Density and volume per atom calculated for crystals of space group Cmmm

The table contains 8 crystals of space group Cmmm together with their density and volume per atom, which were calculated with LDA in VASP 6.6.1. The mean atomic mass followed from the formula and was therefore not one of the calculated results.

\begin{tabular}{lrrr}
\hline
crystal & mean atomic mass (u) & density (g/cm³) & volume per atom (Å³) \\
\hline
TiGeO4 & 30.7 & 5.3 & 9.7 \\
NbSiO4 & 30.8 & 5.4 & 9.5 \\
MnSnO4 & 39.6 & 6.3 & 10.4 \\
LaSc3N4 & 41.2 & 5.4 & 12.6 \\
TaAlO4 & 45.3 & 7.4 & 10.1 \\
CoNi2Cu & 60.0 & 9.7 & 10.2 \\
TiTa & 114.4 & 11.5 & 16.5 \\
W3Mo & 161.9 & 17.4 & 15.4 \\
\hline
\end{tabular}

The volume per atom ranged from 9.5 Å³ for NbSiO4 to 16.5 Å³ for TiTa. When the crystals were compared, those with a higher mean atomic mass mostly also had a larger volume per atom. This did not hold for TaAlO4 and MnSnO4. The mean atomic mass of TaAlO4 was higher, 45.3 u against 39.6 u, yet its volume per atom was smaller, 10.1 Å³ against 10.4 Å³. The mean volume per atom was 9.9 Å³ for the 4 crystals that contain oxygen and 13.7 Å³ for the remaining ones.